### Distance to the site's neighbours and change in volume per atom for point defects in crystals that contain zirconium

Calculated values of distance to the site's neighbours and change in volume per atom follow for 16 point defects in crystals that contain zirconium. Method: r2SCAN. Program: VASP.

| crystal | crystal structure | defect | mean distance to neighbours (Å) | change in volume (%) |
|---|---|---|---|---|
| ZrNbO4 | P-4m2 | Hf-doped, cell of 24 atoms | 2.04 | −0.39 |
| Zr2NbC2N | P-3m1 | W-doped, cell of 24 atoms | 2.25 | −0.85 |
| Zr3HfCN3 | Pmmm | Ti-doped, cell of 32 atoms | 2.27 | −0.81 |
| Zr2TaNbN4 | Pmm2 | 25% Sc | 2.27 | −0.78 |
| ZrTa4C5 | R-3m | Nb-doped, cell of 40 atoms | 2.28 | −0.70 |
| Zr5HfN6 | C2/m | 16.7% C | 2.28 | 1.48 |
| Zr2TaC | P6_3/mmc | 12.5% O | 2.31 | −0.18 |
| Zr2AlC | P6_3/mmc | 12.5% B | 2.34 | 0.93 |
| Zr4CN3 | C2/m | 16.7% S | 2.49 | 5.73 |
| ZrInFeCo | F-43m | 12.5% Ta | 2.62 | −0.80 |
| ZrHfTi2Si8 | Pm | Ta-doped, cell of 24 atoms | 2.74 | 0.15 |
| ZrTiSi4 | F222 | 16.7% W | 2.75 | −0.68 |
| Zr4MoC5 | R-3m | 20% Se | 2.80 | 12.25 |
| ZrCuSi2 | P4/nmm | 25% Ta | 2.81 | −2.91 |
| Zr2SnC | P6_3/mmc | 25% Ga | 3.17 | −1.54 |
| Zr | hcp | 4.17% Hf | 3.20 | −0.32 |

No clear pattern links the distance to the site's neighbours to the change in volume per atom among these crystals. The smallest change in volume per atom is that of ZrCuSi2 with 25% Ta, −2.91 %. The largest is that of Zr4MoC5 with 20% Se, 12.25 %.